For 19 crystals that contain antimony, the table gives the density, Young's modulus and mean nearest-neighbour distance that MACE 0.3.16 yields at the MACE-MPA-0+D3(BJ) level. The formula alone fixes the mean atomic mass, so the calculations do not affect it.

| crystal | structure | density (g/cm³) | Young's modulus (GPa) | mean nearest-neighbour distance (Å) | mean atomic mass (u) |
|---|---|---|---|---|---|
| Al4SbAs2P | P3m1 | 3.64 | 88 | 2.438 | 51.3 |
| TaSbO5 | Amm2 | 6.45 | 210 | 1.940 | 54.7 |
| Al5SbAs4 | R3m | 3.89 | 86 | 2.465 | 55.6 |
| Al6Sb4AsP | C222 | 4.01 | 74 | 2.524 | 62.9 |
| Ga3B2SbAs4 | R3m | 5.50 | 66 | 2.265 | 65.2 |
| In4SbP3 | P-43m | 5.00 | 62 | 2.609 | 84.2 |
| Al2In2Sb3P | Pmm2 | 4.86 | 58 | 2.563 | 85.0 |
| GaSb | wurtzite | 5.55 | 70 | 2.649 | 95.7 |
| AlGaIn2Sb3As | Pmm2 | 5.32 | 56 | 2.617 | 95.8 |
| Sb4Te3S3 | P2/m | 5.79 | 37 | 2.776 | 96.6 |
| Sb4Te3S3 | R3m | 5.82 | 48 | 2.878 | 96.6 |
| Ga2In2Sb3As | Pm | 5.56 | 56 | 2.638 | 101.2 |
| BiSbI3Cl3 | P3 | 4.52 | 10 | 2.762 | 102.2 |
| ScGaIn2Sb4 | P3m1 | 5.20 | 29 | 2.760 | 103.9 |
| In5Sb2As3 | R3m | 5.56 | 46 | 2.685 | 104.2 |
| Sb2Te2Se | Pm | 6.45 | 43 | 2.945 | 115.5 |
| AlTlSb2 | P-4m2 | 6.05 | 45 | 2.727 | 118.7 |
| Bi2Sb4Te9 | Cm | 7.02 | 46 | 3.046 | 136.9 |
| La4Pt4BiSb3 | P-43m | 10.21 | 81 | 2.914 | 159.2 |

A higher Young's modulus tends to go with a smaller mean nearest-neighbour distance in this set. An exception is La4Pt4BiSb3, whose Young's modulus of 81 GPa is higher than that of AlGaIn2Sb3As (56 GPa), while its mean nearest-neighbour distance, 2.914 Å, is larger than that of AlGaIn2Sb3As, 2.617 Å.

A similar exception appears for Bi2Sb4Te9 and BiSbI3Cl3: the Young's modulus of Bi2Sb4Te9 is higher than that of BiSbI3Cl3 (46 GPa against 10 GPa), but the mean nearest-neighbour distance of Bi2Sb4Te9 is larger (3.046 Å against 2.762 Å). The table places TaSbO5 at the top in Young's modulus, with 210 GPa, and BiSbI3Cl3 at the bottom, with 10 GPa.